# Calculated elastic constant C12 and longitudinal speed of sound of crystals of space group P-3m1

For 10 crystals of space group P-3m1, the elastic constant C12 and longitudinal speed of sound were calculated with MACE-MPA-0, using MACE 0.3.16. The values are given in the table below.

```
crystal     C12 (GPa)  longitudinal speed of sound (km/s)
TaW2MoN4          337                               6.864
TiAl3Co2           75                               5.823
YAl2BiO6          131                               6.548
Ni2RuSi6          134                               6.226
PdPtTe2           100                               3.569
BaSr2Hf3O9         95                               6.183
HfMo2N3           199                               6.844
Ti3C2N            148                              10.441
ZrHf2C2N          150                               6.877
TiTaN2            204                               7.071
```

The lowest longitudinal speed of sound is obtained for PdPtTe2, with 3.569 km/s, and the highest for Ti3C2N, with 10.441 km/s. For most entries, a higher longitudinal speed of sound is accompanied by a higher elastic constant C12. An exception is found in Ti3C2N and TaW2MoN4: Ti3C2N has the higher longitudinal speed of sound of the two (10.441 km/s against 6.864 km/s), yet its elastic constant C12 is lower than that of TaW2MoN4 (148 GPa against 337 GPa). Although the longitudinal speed of sound of TaW2MoN4 (6.864 km/s) is close to that of ZrHf2C2N (6.877 km/s), their elastic constant C12 differs clearly: 337 GPa against 150 GPa. A mean longitudinal speed of sound of 7.619 km/s is found for the 5 crystals that contain nitrogen, compared with 5.670 km/s for the rest.